# Table of density and lattice parameter a for crystals of space group P4/nmm that contain sulfur

Below you'll find 14 crystals of space group P4/nmm that contain sulfur with their density and lattice parameter a. These are calculated values. The method was LDA, run in CP2K. Mean atomic mass needs no calculation here. The formula alone gives it.

| crystal | density (g/cm³) | a (Å) | mean atomic mass (u) |
|---|---|---|---|
| FeS | 4.8 | 3.511 | 43.95 |
| NiS | 5.0 | 3.612 | 45.38 |
| GeSO | 5.1 | 3.310 | 40.23 |
| CoS | 5.2 | 3.509 | 45.50 |
| ZrSiS | 5.2 | 3.495 | 50.46 |
| LaSF | 5.8 | 3.989 | 63.32 |
| Zn2SeS | 6.0 | 3.613 | 60.45 |
| SnSO | 6.1 | 3.527 | 55.59 |
| MoSO | 6.1 | 3.191 | 48.00 |
| ZrS | 6.1 | 3.551 | 61.64 |
| LaBiS2O | 6.5 | 3.994 | 85.60 |
| Cd2SeS | 6.7 | 3.885 | 83.96 |
| Pb2SeS | 8.5 | 4.172 | 131.36 |
| PbSO | 8.5 | 3.661 | 85.09 |

Crystals with a higher mean atomic mass mostly have a larger lattice parameter a as well. It is a tendency, not a strict rule. Against this, ZrSiS has a higher mean atomic mass than NiS (50.46 u against 45.38 u). Its lattice parameter a, 3.495 Å, is smaller than that of NiS, 3.612 Å. In the series GeSO 3.310 Å, SnSO 3.527 Å, PbSO 3.661 Å, one element moves down its group. Each step raises the lattice parameter a.